We look at 6 crystals that contain carbon. The table gives their effective electron mass and volume per atom. The values were calculated in VASP with r2SCAN. The mean atomic mass needs no calculation of the crystal. The formula is enough.

| crystal | structure | mean atomic mass (u) | electron mass (mₑ) | volume per atom (Å³) |
|---|---|---|---|---|
| Si2SnCO8 | Imm2 | 26.2 | 0.38 | 9.9 |
| CuAgC4N6 | Amm2 | 25.3 | 0.41 | 13.8 |
| NbInC2 | P6_3mc | 57.9 | 0.43 | 15.5 |
| NbInCS | R3m | 62.9 | 0.91 | 18.3 |
| TiSi2C3 | P3m1 | 23.3 | 0.94 | 11.2 |
| MnCO3 | R-3c | 23.0 | 1.36 | 10.2 |

As a rule, the volume per atom is larger in the crystals whose mean atomic mass is higher. The rule is not strict. Si2SnCO8 has a higher mean atomic mass than TiSi2C3 (26.2 u against 23.3 u). Yet its volume per atom is smaller: 9.9 Å³ against 11.2 Å³. Of all the crystals, NbInCS has the largest volume per atom. It is 18.3 Å³. At the other end stands Si2SnCO8, with 9.9 Å³.